Crystals of space group Fd-3m that contain nitrogen compared by lattice parameter a and band gap

This section collects lattice parameter a and band gap for 7 crystals of space group Fd-3m that contain nitrogen. The values are results of r2SCAN calculations carried out with VASP 6.6.1. Only the mean atomic mass is not a calculated quantity here. It is fixed by the formula.

| crystal | a (Å) | band gap (eV) | mean atomic mass (u) |
|---|---|---|---|
| La2AsN | 11.4756 | 0.00 | 91.69 |
| Sn3N4 | 9.0462 | 0.93 | 58.88 |
| ZrNbN2 | 8.9925 | 0.00 | 53.04 |
| Nb2CN | 8.9123 | 0.00 | 52.96 |
| WN2 | 8.5199 | 0.86 | 70.62 |
| Ge3N4 | 8.2509 | 2.64 | 39.13 |
| Si3N4 | 7.7314 | 4.03 | 20.04 |

There is a general tendency for the band gap to be smaller in crystals whose lattice parameter a is larger. Against this trend, Sn3N4 has a larger lattice parameter a than Nb2CN (9.0462 Å versus 8.9123 Å), and still the band gap of Sn3N4 is larger: 0.93 eV against 0.00 eV. For Si3N4 4.03 eV, Ge3N4 2.64 eV, Sn3N4 0.93 eV, where a single element is exchanged for heavier members of its group, each step lowers the band gap.